The table lists the density, formation energy and density of states near the Fermi level of 9 crystals of two elements, calculated with r2SCAN-L in VASP 6.6.1.

| crystal | structure | density (g/cm³) | formation energy (eV/atom) | DOS within 0.2 eV of the Fermi level (states/eV per atom) |
|---|---|---|---|---|
| AlP | WC type | 2.904 | -0.12 | 0.3 |
| Al5Ni | C2/m | 3.724 | -0.16 | 0.4 |
| Ta3Rh | Pm-3n | 15.625 | -0.31 | 0.5 |
| TiPt | Pmma | 12.908 | -0.90 | 1.0 |
| AuPb | NiAs type | 12.772 | -0.11 | 0.4 |
| TiPt | R-3m | 12.635 | -0.56 | 1.3 |
| AlP | rock salt | 3.017 | -0.37 | 0.3 |
| AuSi | NiAs type | 10.148 | 0.29 | 0.4 |
| Ag3Sn | Imm2 | 9.454 | 0.06 | 0.3 |

For density, the extremes were Ta3Rh at 15.625 g/cm³ and AlP (WC type) at 2.904 g/cm³. Crystals with a higher density of states near the Fermi level mostly had a higher density as well. This did not hold for TiPt (R-3m) and Ta3Rh. TiPt (R-3m) had a higher density of states near the Fermi level (1.3 states/eV per atom, against 0.5 states/eV per atom for Ta3Rh), and yet its density was lower: 12.635 g/cm³ against 15.625 g/cm³.